## Data on band gaps for crystals that contain calcium

Calculations with QSGW in VASP supplied the band gaps shown here for 7 crystals that contain calcium. Structures used here were relaxed beforehand with r2SCAN. Only the formula is needed for the mean atomic mass, so it is not a result of the calculations.

```
crystal,structure,mean atomic mass (u),band gap (eV)
Ca2SeS,P-4m2,48,5.3
CaCu2SiSeS3,Cm,46,3.2
Ca2CdO3,P-3m1,40,5.2
Ca2TaAlO6,Fm-3m,38,6.7
CaMoO4,I4_1/a,33,6.4
CaO,rock salt,28,7.5
Ca2MgO3,P-3m1,25,7.8
```

Ca2MgO3 has the largest band gap in the table, at 7.8 eV, and CaCu2SiSeS3 the smallest, at 3.2 eV. As a rule, though not always, the entries with a larger band gap show a lower mean atomic mass. For Ca2SeS (band gap 5.3 eV, mean atomic mass 48 u) and CaCu2SiSeS3 (band gap 3.2 eV, mean atomic mass 46 u), the tendency fails: the larger band gap belongs to Ca2SeS, yet its mean atomic mass is higher.